Calculated distance to the site's neighbours, substitution energy and change in volume per atom for point defects in crystals that contain palladium

For 10 point defects in crystals that contain palladium, the distance to the site's neighbours, substitution energy and change in volume per atom were calculated with HSE06 using the unnamed code. The values are given below.

| crystal | crystal structure | defect | mean distance to neighbours (Å) | substitution energy (eV) | change in volume (%) |
|---|---|---|---|---|---|
| Mg2Pd3Si | R-3m | Bi-doped, cell of 24 atoms | 2.70 | 1.4 | 4.87 |
| NiCuPd4Sn2 | Pmmm | Ag-doped, cell of 32 atoms | 2.81 | 0.5 | 1.82 |
| LiZrAlPd | F-43m | Na-doped, cell of 32 atoms | 2.80 | 1.7 | 1.21 |
| V3Pd | Pm-3n | Ti-doped, cell of 32 atoms | 2.80 | −0.5 | 0.68 |
| Ti2Pd | I4/mmm | Nb-doped, cell of 27 atoms | 2.95 | 0.5 | 0.55 |
| CuPd | CsCl type | Au-doped, cell of 32 atoms | 2.63 | −0.1 | 0.38 |
| Pd | fcc | Nb-doped, cell of 27 atoms | 2.72 | −3.9 | 0.37 |
| Pd5GeSn | P4/mmm | Cd-doped, cell of 28 atoms | 2.86 | 0.8 | 0.14 |
| Pd2Si | P-62m | Li-doped, cell of 27 atoms | 2.52 | 0.7 | −0.55 |
| Pd9Sn2Bi | P4/mmm | Zn-doped, cell of 24 atoms | 2.80 | 0.6 | −1.35 |

No consistent tendency linking substitution energy to change in volume per atom can be made out from these data. In terms of substitution energy, Na-doped LiZrAlPd comes out on top with 1.7 eV, and Nb-doped Pd at the bottom with −3.9 eV.

Only neutral defects are considered. Their energies are for atoms exchanged with the pure elements.